# Computed mean nearest-neighbour distance and surface energy for a set of films with (001) faces that contain oxygen

For 12 films with (001) faces that contain oxygen we collect here the mean nearest-neighbour distance and surface energy, obtained from calculations with MACE-MPA-0+D3(BJ) in MACE 0.3.16.

| crystal | crystal structure | film | mean nearest-neighbour distance (Å) | surface energy (J/m²) |
|---|---|---|---|---|
| SiO2(001) | rutile | 6.7 Å | 1.7153 | 3.11 |
| ZrSiO4(001) | I4_1/a | 10.5 Å | 1.7421 | 1.20 |
| TiGe2O6(001) | C2 | 11.6 Å | 1.7551 | 0.89 |
| Na2Be2O3(001) | P2_1/c | 9.8 Å | 1.7839 | 1.07 |
| LuVO4(001) | I4_1/a | 8.2 Å | 1.8330 | 0.99 |
| TiO2(001) | C2/m | 12.5 Å | 1.8617 | 0.65 |
| GeSnO4(001) | P2_1/c | 5.1 Å | 1.8802 | 1.47 |
| HfO2(001) | P4_2/mnm | 6.4 Å | 1.9560 | 1.83 |
| HfTiO4(001) | P2/c | 10.3 Å | 1.9571 | 1.32 |
| Sc2TaNbO8(001) | Immm | 6.8 Å | 1.9857 | 0.71 |
| YTaO4(001) | P2_1 | 5.4 Å | 2.0346 | 2.23 |
| LaLuO3(001) | Pnma | 11.6 Å | 2.2012 | 1.54 |

The surface energy does not follow the mean nearest-neighbour distance in any recognisable way across this set. The mean nearest-neighbour distance spans a range from 1.7153 Å for SiO2(001) to 2.2012 Å for LaLuO3(001).